This exercise uses calculated data for 12 point defects in crystals that contain zinc. The table gives gap between filled and empty levels and defect formation energy, obtained with PBEsol in the unnamed code.

```
crystal        crystal structure                                               defect  gap between filled and empty levels (eV)  defect formation energy (eV)
Mg3Zn2S5                  I4/mmm  S vacancy (next to 5 Mg and 1 Zn), cell of 49 atoms                                     0.116                           3.3
KLaZnH6                     P3m1                          K vacancy, cell of 53 atoms                                     0.000                           2.0
ZnCd5S6                     P3m1            S vacancy (site 3 of 6), cell of 47 atoms                                     1.196                           2.9
ZnSnAsP                       Cc                          P vacancy, cell of 31 atoms                                     0.000                           1.6
Zn3AlInO6                    R3m            O vacancy (site 6 of 6), cell of 32 atoms                                     1.020                           4.1
ZnCd2Hg3Te3S3                 Cm    Te-on-Hg antisite (site 2 of 2), cell of 36 atoms                                     0.000                           1.8
Zn2CdHg2Te5                 Imm2          Te vacancy (next to 4 Zn), cell of 29 atoms                                     0.608                           3.1
TiZnO3                       R-3                     O interstitial, cell of 41 atoms                                     2.794                           1.7
Ti2ZnCdO6                     R3                  Zn-on-Cd antisite, cell of 40 atoms                                     3.107                          −0.5
CaZnBiF                   P4/nmm                     H interstitial, cell of 33 atoms                                     0.000                           0.6
Zn5CdTe6                      Cm           Te vacancy (site 5 of 6), cell of 23 atoms                                     1.090                           2.7
CaZnO2                      P3m1    Ca-on-Zn antisite (site 2 of 3), cell of 36 atoms                                     1.407                          −3.5
```

We look for a trend between the gap between filled and empty levels and the defect formation energy. This table shows none. Of all the crystals, the O vacancy in Zn3AlInO6 has the highest defect formation energy, with 4.1 eV. At the other end stands the Ca-on-Zn antisite in CaZnO2, with −3.5 eV. We now average the defect formation energy over two groups. For the 4 crystals that contain oxygen, the mean is 0.4 eV. For all others it is 2.2 eV.